The following table covers 15 point defects in crystals that contain tin. The distance to the site's neighbours and change in volume per atom given there were calculated in the chgnet package with CHGNet 0.3.0+D3(BJ).

| crystal | crystal structure | defect | mean distance to neighbours (Å) | change in volume (%) |
|---|---|---|---|---|
| Ge3Sn3N8 | Pm | Al-doped, cell of 28 atoms | 1.883 | −0.680 |
| HfZn2SnO6 | R3 | Sb-doped, cell of 40 atoms | 2.027 | 0.176 |
| ZnSnN2 | R3m | Cu-doped, cell of 28 atoms | 2.041 | −0.631 |
| Rb2Sn2O3 | R-3m | 25% Bi | 2.104 | 3.756 |
| Si6SnC7 | R3m | 4.76% B | 2.104 | 0.717 |
| ZnSnSe2 | R3m | 25% Al | 2.360 | −0.963 |
| TiSn2Se6 | P-3m1 | 16.7% P | 2.428 | −3.610 |
| SnS2 | CdI2 type | 12.5% P, −1.6% biaxial strain in the (0001) plane | 2.565 | 0.249 |
| TiSnSeS3 | P3m1 | 16.7% As | 2.569 | −1.155 |
| HfSn4S10 | P-3m1 | 3.33% Sb | 2.588 | 0.307 |
| Sn4Se5S3 | Cm | P-doped, cell of 24 atoms | 2.590 | 0.008 |
| Sn3Se4S2 | P-3m1 | P-doped, cell of 36 atoms | 2.593 | −0.237 |
| SrSnS3 | Pnma | 25% In | 2.634 | 0.140 |
| ZrSnSe2S2 | P3m1 | In-doped, cell of 24 atoms | 2.684 | 0.155 |
| Sn2SeS3 | Cm | 16.7% Cl | 2.777 | 1.658 |

The largest change in volume per atom belongs to Rb2Sn2O3 with 25% Bi (3.756 %), and the smallest change in volume per atom to TiSn2Se6 with 16.7% P (−3.610 %). I see no clear relation between the distance to the site's neighbours and the change in volume per atom in this table.